Calculated density and mean nearest-neighbour distance of crystals of three elements

In this example, 10 crystals of three elements are compared. Their density and mean nearest-neighbour distance were calculated with rSCAN, using VASP 6.6.1. The mean atomic mass in the table is not a result of the calculations. It follows directly from the formula.

```
crystal    structure  density (g/cm³)  mean nearest-neighbour distance (Å)  mean atomic mass (u)
WPbO4         I4_1/a            8.540                                1.926                    76
LiRh2Si2      P4/mbm            6.649                                2.495                    54
Si2SnO6           C2            3.577                                1.650                    30
Ta3Si5C8         P-4            6.893                                1.928                    49
Si4Ge7Sn5       P3m1            4.886                                2.501                    76
Ga4SbAs3       P-43m            5.342                                2.496                    78
Ca3PbO         Pm-3m            5.010                                2.624                    69
Hf2SnO6         Immm            9.859                                2.174                    64
La2TeS        P4/mmm            6.027                                3.111                   109
YNi2Rh3         Cmmm            9.346                                2.550                    86
```

The lowest density in this set, 3.577 g/cm³, belongs to Si2SnO6, and the highest density, 9.859 g/cm³, belongs to Hf2SnO6. If the density and the mean atomic mass of the crystals are compared, no clear pattern is found. When the mean density is taken separately, 5.501 g/cm³ is obtained for the 4 crystals that contain silicon and 7.354 g/cm³ for the others.